Crystals that contain gallium: formation energy, volume per atom and density

Listed below are 10 crystals that contain gallium with their formation energy, volume per atom and density, each worked out in UPET with PET-OMAD-S.

\begin{tabular}{lrrrr}
\hline
crystal & structure & formation energy (eV/atom) & volume per atom (Å³) & density (g/cm³) \\
\hline
Y3Al3Ga2N8 & Cm & -1.069 & 10.906 & 5.70 \\
AlGaCu2Se4 & I-4 & -0.525 & 21.389 & 5.24 \\
AlGaIn6Se8 & P-42m & -0.484 & 25.518 & 5.76 \\
AlGaAu2S4 & I-4 & -0.476 & 20.656 & 6.22 \\
AgGaS2 & Pmn2\_1 & -0.431 & 21.259 & 4.72 \\
Al2Ga6AsP7 & P3m1 & -0.417 & 20.506 & 3.87 \\
RbGaSbH & P3m1 & -0.328 & 25.668 & 4.50 \\
AlGa4In3P8 & Pm & -0.318 & 22.082 & 4.22 \\
Ga5BAs6 & Pmm2 & -0.196 & 20.955 & 5.34 \\
GaSb & rock salt & 0.030 & 23.130 & 6.87 \\
\hline
\end{tabular}

The density ranges from 3.87 g/cm³ for Al2Ga6AsP7 up to 6.87 g/cm³ for GaSb. For these crystals, the density and the formation energy appear to vary independently of each other.